### A table of crystals that contain hafnium: volume per atom and formation energy

Using PBEsol in VASP, we calculated the volume per atom and formation energy of 18 crystals that contain hafnium, and the results are collected in the table below. Mean atomic masses come straight from the formulae rather than from the calculations.

```
crystal      structure  volume per atom (Å³)  formation energy (eV/atom)  mean atomic mass (u)
HfTiS4            Cmmm                20.500                     -1.3418                    59
ZrHfInTlO6          Cm                19.683                     -2.3474                    68
Hf6Ga2W          P-62m                19.566                     -0.2134                   155
Hf6Ga2Mo         P-62m                19.382                     -0.2470                   145
ZrHfSi2Se2        Imma                17.838                     -1.1299                    81
HfMoSi            Ima2                16.019                     -0.5942                   101
HfCrMo2           P2/m                15.426                      0.1227                   106
BaZrHfSnO6        Fmm2                14.379                     -3.0029                    62
HfTaVSi6            P2                14.215                     -0.5654                    64
BaEuHf2O6       P4/mmm                13.983                     -3.4450                    74
Hf2GeSnO8           Cm                13.482                     -2.6036                    56
HfCoNiSi2     P4_2/mmc                13.098                     -0.8171                    70
HfRuN               Pm                12.985                     -0.6783                    98
Hf5Nb3C8        P4/mmm                11.736                     -0.8836                    79
HfNb2Mo3N6        P3m1                10.345                     -0.9665                    61
HfW3Mo2N6        P-3m1                10.144                     -0.6729                    84
ZrHf2Ti2O10        R3m                10.048                     -3.3062                    47
HfSi2GeO8          I-4                 9.284                     -2.5977                    36
```

HfCrMo2 has the highest formation energy in the table, 0.1227 eV/atom, and BaEuHf2O6 the lowest formation energy, -3.4450 eV/atom. The mean atomic mass and the formation energy move together for most of these crystals, a higher mean atomic mass generally coming with a higher formation energy. One pair that breaks the pattern is BaEuHf2O6 and HfTiS4. Although BaEuHf2O6 has a higher mean atomic mass (74 u, compared with 59 u for HfTiS4), its formation energy is lower (-3.4450 eV/atom, compared with -1.3418 eV/atom).